I calculated the density and volume per atom of 17 crystals of space group C2/m with PBE, using VASP, and collect the results in the table below. The mean atomic mass is given for reference and comes from the chemical formula, not from any calculation.

| crystal | mean atomic mass (u) | density (g/cm³) | volume per atom (Å³) |
|---|---|---|---|
| Hf | 178.49 | 13.1 | 22.5 |
| CuW2 | 143.74 | 16.0 | 14.9 |
| HfSn3Se8 | 97.20 | 5.3 | 30.5 |
| MoBr6 | 82.20 | 4.1 | 33.7 |
| In3PN2 | 67.24 | 6.7 | 16.8 |
| Cu | 63.55 | 8.8 | 12.0 |
| CdSb2O4 | 59.99 | 5.8 | 17.2 |
| Ga2SeS3 | 52.43 | 4.1 | 21.2 |
| Be2CdS2 | 38.91 | 3.3 | 19.4 |
| Ti4C3 | 32.50 | 4.7 | 11.6 |
| Be2CdO3 | 29.74 | 5.4 | 9.2 |
| Li7Sb | 21.29 | 2.0 | 17.7 |
| MgScC2N2 | 20.22 | 2.9 | 11.7 |
| F | 19.00 | 2.0 | 15.7 |
| MgAlC2N2 | 17.22 | 2.7 | 10.4 |
| B5P | 14.17 | 2.7 | 8.7 |
| BeH2 | 3.68 | 0.8 | 7.9 |

I find the highest density for CuW2 (16.0 g/cm³) and the lowest density for BeH2 (0.8 g/cm³). I observe a general tendency for the mean atomic mass to be higher in crystals whose density is higher, with some exceptions. I find a departure from this tendency in Be2CdO3 and MoBr6. The density is 5.4 g/cm³ for Be2CdO3 and 4.1 g/cm³ for MoBr6, so it is higher for Be2CdO3, yet the mean atomic mass of Be2CdO3, 29.74 u, is lower than the 82.20 u of MoBr6. Although its atoms are heavier, MoBr6 is the less dense of the two. The reason is that they take up more room, with a volume per atom of 33.7 Å³ against 9.2 Å³ for Be2CdO3.